# Calculated ionisation energy, electron affinity and minimum direct gap for films with (110) faces

This table holds ionisation energy, electron affinity and minimum direct gap of 9 films with (110) faces, each computed with WC using SIESTA. Geometries come from an earlier relaxation with PBE.

<table>
<tr><th>crystal</th><th>crystal structure</th><th>film</th><th>ionisation energy (eV)</th><th>electron affinity (eV)</th><th>minimum direct gap (eV)</th></tr>
<tr><td>CaMgGe(110)</td><td>half-Heusler</td><td>14.4 Å</td><td>3.21</td><td>2.47</td><td>0.83</td></tr>
<tr><td>Y2Si2SeO6(110)</td><td>–</td><td>11 Å, Se at the surface</td><td>6.40</td><td>2.52</td><td>4.11</td></tr>
<tr><td>Ba2ZnMoO6(110)</td><td>Fm-3m</td><td>5.8 Å</td><td>5.16</td><td>3.01</td><td>2.32</td></tr>
<tr><td>SiGeSn2(110)</td><td>Imm2</td><td>8.3 Å, H-capped</td><td>4.79</td><td>3.69</td><td>1.11</td></tr>
<tr><td>HfTiNi2Sn2(110)</td><td>Pmn2_1</td><td>3.8 Å</td><td>4.15</td><td>3.99</td><td>0.23</td></tr>
<tr><td>SiSe2(110)</td><td>I-42d</td><td>8.5 Å</td><td>6.11</td><td>4.22</td><td>1.90</td></tr>
<tr><td>HfReTe2S2(110)</td><td>Imm2</td><td>10.5 Å</td><td>4.59</td><td>4.38</td><td>0.21</td></tr>
<tr><td>HfSnS4(110)</td><td>I4_1/a</td><td>8.8 Å</td><td>5.89</td><td>4.98</td><td>0.95</td></tr>
<tr><td>AlP(110)</td><td>zinc blende</td><td>5.8 Å</td><td>5.38</td><td>5.06</td><td>0.48</td></tr>
</table>

- Of all entries, Y2Si2SeO6(110) has the largest minimum direct gap at 4.11 eV, while HfReTe2S2(110) has the smallest at 0.21 eV.
- Crystals with a higher ionisation energy mostly have a larger minimum direct gap.
- The comparison between HfReTe2S2(110) and CaMgGe(110) breaks the pattern. The ionisation energy is 4.59 eV for HfReTe2S2(110) and 3.21 eV for CaMgGe(110), but the minimum direct gap of HfReTe2S2(110), 0.21 eV, is smaller than the 0.83 eV found for CaMgGe(110).